## Volume per atom and formation energy of crystals that contain cobalt

Here are 8 crystals that contain cobalt together with their volume per atom and formation energy. These values are calculated, not measured: the method is SevenNet-0, and the program is SevenNet. The mean atomic mass needs no calculation of the electronic structure. The formula is enough to give it.

```json
[
  {"crystal": "CoNiW8Si2", "structure": "P422", "volume per atom (Å³)": 14.5, "mean atomic mass (u)": 137.0, "formation energy (eV/atom)": -0.17},
  {"crystal": "CoW", "structure": "CsCl type", "volume per atom (Å³)": 13.7, "mean atomic mass (u)": 121.4, "formation energy (eV/atom)": 0.19},
  {"crystal": "Co2ReSi", "structure": "Heusler", "volume per atom (Å³)": 11.7, "mean atomic mass (u)": 83.0, "formation energy (eV/atom)": -0.13},
  {"crystal": "Fe3Co2Ni7", "structure": "P-4m2", "volume per atom (Å³)": 11.1, "mean atomic mass (u)": 58.0, "formation energy (eV/atom)": -0.02},
  {"crystal": "CoNiAsP", "structure": "P3m1", "volume per atom (Å³)": 13.0, "mean atomic mass (u)": 55.9, "formation energy (eV/atom)": -0.42},
  {"crystal": "Co2PdSi6", "structure": "P-3m1", "volume per atom (Å³)": 13.9, "mean atomic mass (u)": 43.6, "formation energy (eV/atom)": -0.42},
  {"crystal": "CaMnCoP2", "structure": "I-4m2", "volume per atom (Å³)": 14.5, "mean atomic mass (u)": 43.2, "formation energy (eV/atom)": -0.83},
  {"crystal": "CoNiSi4", "structure": "Imma", "volume per atom (Å³)": 13.1, "mean atomic mass (u)": 38.3, "formation energy (eV/atom)": -0.44}
]
```

- Now compare formation energy with mean atomic mass. On the whole, the crystals with a higher formation energy are also the ones whose mean atomic mass is higher.
- An exception appears with Fe3Co2Ni7 and CoNiW8Si2. Although Fe3Co2Ni7 has the higher formation energy (-0.02 eV/atom against -0.17 eV/atom), its mean atomic mass of 58.0 u is lower than the 137.0 u of CoNiW8Si2.
- The formation energy ranges from -0.83 eV/atom for CaMnCoP2 up to 0.19 eV/atom for CoW.